Calculated values of maximum gap near the Fermi level and maximum atomic spin moment for point defects in crystals that contain oxygen

We calculate the maximum gap near the Fermi level and maximum atomic spin moment of 14 point defects in crystals that contain oxygen with optB86b-vdW in VASP 6.6.1, and the table below gives the results. These calculations start from structures that we relax beforehand with PBE.

```
crystal    crystal structure                                                               defect  max. gap near the Fermi level (eV)  max. spin moment of an atom (μB)
TaInSi2O8              I-4m2                                           Pb-doped, cell of 48 atoms                                 1.6                             0.306
ScNbO4                Pmc2_1                                         Sc vacancy, cell of 23 atoms                                 2.5                             0.454
ScB3O6                    C2                                           Pb-doped, cell of 40 atoms                                 3.1                             0.252
SiGeO4                    Cc                           Ge vacancy (site 1 of 2), cell of 23 atoms                                 2.5                             0.778
Mg2TiGeO6                 R3                           Mg vacancy (site 2 of 2), cell of 39 atoms                                 2.9                             0.297
ZrO2                    Ccce  Nb-doped, +1.5% biaxial strain in the (110) plane, cell of 24 atoms                                 3.1                             0.801
BaPbS2O8              Pmc2_1                            S vacancy (site 2 of 2), cell of 23 atoms                                 1.9                             0.778
ZrHf3O8                 Pmm2                           Hf vacancy (site 1 of 2), cell of 23 atoms                                 3.5                             0.584
AlGa3O6                   Cm                           Ga vacancy (site 2 of 3), cell of 39 atoms                                 2.1                             0.616
HfO2                  P2_1/c                                            P-doped, cell of 24 atoms                                 1.7                             0.308
LaYAl2O6                 R32                                         La vacancy, cell of 39 atoms                                 4.6                             0.284
ScAl3O6                   R3                           Al vacancy (site 2 of 3), cell of 39 atoms                                 4.9                             0.293
MgZnO2                  R-3m                                            N-doped, cell of 28 atoms                                 2.0                             0.335
YTaO4                   P2/c                                         Ta vacancy, cell of 23 atoms                                 3.1                             0.899
```

We find no clear link between maximum atomic spin moment and maximum gap near the Fermi level here. The maximum atomic spin moment of the Mg vacancy in Mg2TiGeO6 is 0.297 μB and that of the Al vacancy in ScAl3O6 is 0.293 μB, almost the same, yet the maximum gap near the Fermi level differs clearly, 2.9 eV against 4.9 eV.